### Table of density of states near the Fermi level, formation energy, density and volume per atom for crystals of four elements

Below are density of states near the Fermi level, formation energy, density and volume per atom of 9 crystals of four elements. All values were calculated with WC using SIESTA 5.4.2.

```
crystal      structure  DOS within 0.2 eV of the Fermi level (states/eV per atom)  formation energy (eV/atom)  density (g/cm³)  volume per atom (Å³)
LiCu2AgTe2       P-3m1                                                        0.1                      -0.138              7.2                  19.0
Co2Ni3PdRu2       Pmm2                                                        1.6                       0.196             10.6                  11.8
Li2FeCoP2        P-4m2                                                        0.2                      -0.708              4.1                  12.9
InSbAsP           Pmm2                                                        0.3                       0.000              6.2                  23.1
AuPdSiSb          P3m1                                                        0.4                      -0.089              9.6                  19.6
TiVMoSi6            P2                                                        0.4                      -0.590              5.0                  13.3
Nb3Mo2CN4         Amm2                                                        0.2                      -1.134              8.5                  10.5
La2NiSiS6       P4/mmm                                                        0.3                      -1.274              4.9                  19.0
ZrTi2MoSi4        Pmmm                                                        0.5                      -0.468              5.4                  15.2
```

Co2Ni3PdRu2 has the highest density in the table, 10.6 g/cm³, and Li2FeCoP2 the lowest, 4.1 g/cm³. A higher formation energy tends to go with a higher density in this set. Compare ZrTi2MoSi4 with Nb3Mo2CN4: formation energy -0.468 eV/atom and -1.134 eV/atom, density 5.4 g/cm³ and 8.5 g/cm³. Here the higher formation energy comes with the lower density.